### Calculated density of states near the Fermi level, substitution energy and change in volume per atom of boron-doped crystals

Calculations with PBE in the unnamed code have now been completed for 19 boron-doped crystals, and the table presents the resulting density of states near the Fermi level, substitution energy and change in volume per atom.

| crystal | crystal structure | defect | DOS within 0.4 eV of the Fermi level (states/eV per atom) | substitution energy (eV) | change in volume (%) |
|---|---|---|---|---|---|
| Si8GeC7 | Pm | B-doped, cell of 32 atoms | 0.01 | 0.655 | -2.323 |
| Al4Cu3 | C2/m | B-doped, cell of 35 atoms | 0.32 | 1.660 | -0.641 |
| TiTaAl8 | P2/m | B-doped, cell of 40 atoms | 0.53 | 1.532 | -0.510 |
| TaCrMoC3 | P3m1 | B-doped, +1% biaxial strain in the (0001) plane, cell of 24 atoms | 0.54 | -0.384 | -0.123 |
| Nb4PC2S | P-6m2 | B-doped, +2.4% biaxial strain in the (0001) plane, cell of 32 atoms | 0.38 | -0.313 | 0.245 |
| HfTa3C4 | R-3m | B-doped, +3% biaxial strain in the (111) plane, cell of 32 atoms | 0.31 | 0.154 | 0.349 |
| Ta3AlC2 | P6_3/mmc | B-doped, cell of 48 atoms | 0.23 | 0.189 | 0.370 |
| Zr2NbMoC4 | C2/m | B-doped, cell of 32 atoms | 0.36 | 0.187 | 0.540 |
| HfTa2Nb2C5 | R3m | B-doped, cell of 30 atoms | 0.31 | 0.033 | 0.547 |
| HfWCN | P3m1 | B-doped, cell of 36 atoms | 0.40 | 1.002 | 0.604 |
| NbMo2CN2 | P3m1 | B-doped, cell of 24 atoms | 0.28 | 0.097 | 0.657 |
| TiNbInC | P-6m2 | B-doped, cell of 32 atoms | 0.40 | 0.733 | 0.778 |
| ZrTi2C3 | P-3m1 | B-doped, cell of 24 atoms | 0.20 | 1.145 | 0.911 |
| TaSi5C6 | P3m1 | B-doped, cell of 48 atoms | 0.21 | 1.750 | 0.924 |
| SnC | P3m1 | B-doped, cell of 24 atoms | 0.10 | -1.286 | 0.930 |
| Zr3CN2 | C2/m | B-doped, cell of 24 atoms | 0.28 | 0.869 | 0.963 |
| Ti3WC2 | Ima2 | B-doped, cell of 24 atoms | 0.68 | 0.663 | 0.971 |
| Si3GeC2 | I-4m2 | B-doped, cell of 30 atoms | 0.18 | -0.596 | 1.319 |
| VSi3C4 | P3m1 | B-doped, cell of 32 atoms | 0.28 | 1.654 | 1.365 |

Among all entries, the change in volume per atom is largest for B-doped VSi3C4, with 1.365 %, and smallest for B-doped Si8GeC7, with -2.323 %. The values of density of states near the Fermi level and change in volume per atom do not appear to be related in any systematic way here. Taking separately the 3 crystals that contain aluminium, one obtains a mean change in volume per atom of -0.260 %. The other crystals give a mean of 0.541 %.

The defect energies are stated for neutral defects, with atoms exchanged with the pure elements.